## Crystals of two elements: mean nearest-neighbour distance and density

Calculated values (WC, GPAW) of the mean nearest-neighbour distance and density are tabulated for 10 crystals of two elements. Values of mean atomic mass follow directly from the chemical formula.

```json
[
  {"crystal": "NaN3", "structure": "C2/m", "mean nearest-neighbour distance (Å)": 1.51, "mean atomic mass (u)": 16, "density (g/cm³)": 1.851},
  {"crystal": "CaSi2", "structure": "P4_132", "mean nearest-neighbour distance (Å)": 2.60, "mean atomic mass (u)": 32, "density (g/cm³)": 2.518},
  {"crystal": "LuH2", "structure": "fluorite", "mean nearest-neighbour distance (Å)": 2.15, "mean atomic mass (u)": 59, "density (g/cm³)": 9.653},
  {"crystal": "YPb3", "structure": "Cu3Au type", "mean nearest-neighbour distance (Å)": 3.40, "mean atomic mass (u)": 178, "density (g/cm³)": 10.633},
  {"crystal": "In2Au", "structure": "antifluorite", "mean nearest-neighbour distance (Å)": 2.83, "mean atomic mass (u)": 142, "density (g/cm³)": 10.115},
  {"crystal": "LaAl6", "structure": "Pm-3m", "mean nearest-neighbour distance (Å)": 2.68, "mean atomic mass (u)": 43, "density (g/cm³)": 2.273},
  {"crystal": "TaNb", "structure": "CsCl type", "mean nearest-neighbour distance (Å)": 2.84, "mean atomic mass (u)": 137, "density (g/cm³)": 12.866},
  {"crystal": "PbTe", "structure": "NiAs type", "mean nearest-neighbour distance (Å)": 3.24, "mean atomic mass (u)": 167, "density (g/cm³)": 8.228},
  {"crystal": "CaF2", "structure": "fluorite", "mean nearest-neighbour distance (Å)": 2.34, "mean atomic mass (u)": 26, "density (g/cm³)": 3.270},
  {"crystal": "Zn2Au", "structure": "antifluorite", "mean nearest-neighbour distance (Å)": 2.60, "mean atomic mass (u)": 109, "density (g/cm³)": 10.048}
]
```

The largest mean nearest-neighbour distance in the table is found for YPb3 (3.40 Å), the smallest for NaN3 (1.51 Å). Crystals with a higher mean atomic mass mostly have a larger mean nearest-neighbour distance as well. An exception is LuH2: its mean atomic mass is higher than that of CaSi2 (59 u against 32 u), yet its mean nearest-neighbour distance is smaller (2.15 Å against 2.60 Å).